## On the Debye temperature and volume per atom of crystals of space group P4/mmm

The table lists Debye temperature and volume per atom for 8 crystals of space group P4/mmm, calculated with PBEsol in VASP.

| crystal | elastic Debye temperature (K) | volume per atom (Å³) |
|---|---|---|
| TlCd | 81 | 25.164 |
| ZrInN2 | 464 | 12.458 |
| NiPt2Sn | 309 | 14.958 |
| Sr2CaBiN | 304 | 26.165 |
| CoIrSi4 | 392 | 13.803 |
| TaAl5CuW | 468 | 14.882 |
| Y2CuIr | 267 | 19.635 |
| Na2IF | 215 | 25.288 |

Broadly, a crystal with a larger volume per atom has a lower Debye temperature. One case against the tendency is Sr2CaBiN versus TlCd: volume per atom 26.165 Å³ against 25.164 Å³, but Debye temperature 304 K against 81 K, so the Debye temperature of Sr2CaBiN is higher. Of all entries, Sr2CaBiN has the largest volume per atom, at 26.165 Å³, and ZrInN2 the smallest, at 12.458 Å³.